Calculated band gap and mean nearest-neighbour distance of crystals of space group I-4m2 that contain nitrogen

My calculations with LDA in CP2K gave the band gap and mean nearest-neighbour distance of the 12 crystals of space group I-4m2 that contain nitrogen shown in the table.

| crystal | band gap (eV) | mean nearest-neighbour distance (Å) |
|---|---|---|
| AlGaPN | 0.00 | 2.278 |
| YSc2InN4 | 0.60 | 2.219 |
| AlIn2SbN2 | 0.00 | 2.192 |
| Sc2InN3 | 1.98 | 2.087 |
| TiMoN | 0.00 | 2.055 |
| Ti4CN | 0.00 | 2.039 |
| AlIn2N3 | 0.61 | 2.024 |
| Ga2InN3 | 0.76 | 1.982 |
| Al2InN3 | 1.94 | 1.931 |
| ScAl2N3 | 2.32 | 1.924 |
| Al2GaN3 | 3.21 | 1.887 |
| AlB2N3 | 3.15 | 1.632 |

As far as I can see, the mean nearest-neighbour distance tends to be smaller where the band gap is larger, with some exceptions. For Sc2InN3 and AlIn2N3, the relation is reversed. The band gap of Sc2InN3 is larger (1.98 eV against 0.61 eV), but its mean nearest-neighbour distance is larger (2.087 Å against 2.024 Å).

Calculations like these do not show whether all of these crystals can actually be made, and some of them exist only on paper.